Single layers and their calculated minimum direct gap, electron affinity and ionisation energy

This table contains the minimum direct gap, electron affinity and ionisation energy of 6 single layers. All values were obtained from calculations with HSEsol in VASP 6.6.1. The calculations were performed on crystal structures that had first been relaxed with rev-vdW-DF2.

```
crystal,minimum direct gap (eV),electron affinity (eV),ionisation energy (eV)
SnTe,1.146,3.9,4.7
PbSb2Te4,1.252,4.4,5.5
PtSnSe4,1.888,4.6,6.1
BiIO,2.673,4.7,7.0
ZrSnS4,1.692,6.2,7.2
MoO3,3.838,6.8,9.6
```

A tendency can be observed for the electron affinity to be larger in crystals whose minimum direct gap is larger, though not without exceptions. The tendency does not hold for PtSnSe4 and ZrSnS4. The minimum direct gap is 1.888 eV for PtSnSe4 and 1.692 eV for ZrSnS4, but the electron affinity of PtSnSe4, 4.6 eV, is smaller than the 6.2 eV of ZrSnS4. The largest minimum direct gap in the table belongs to MoO3, at 3.838 eV, while the smallest is that of SnTe, at 1.146 eV.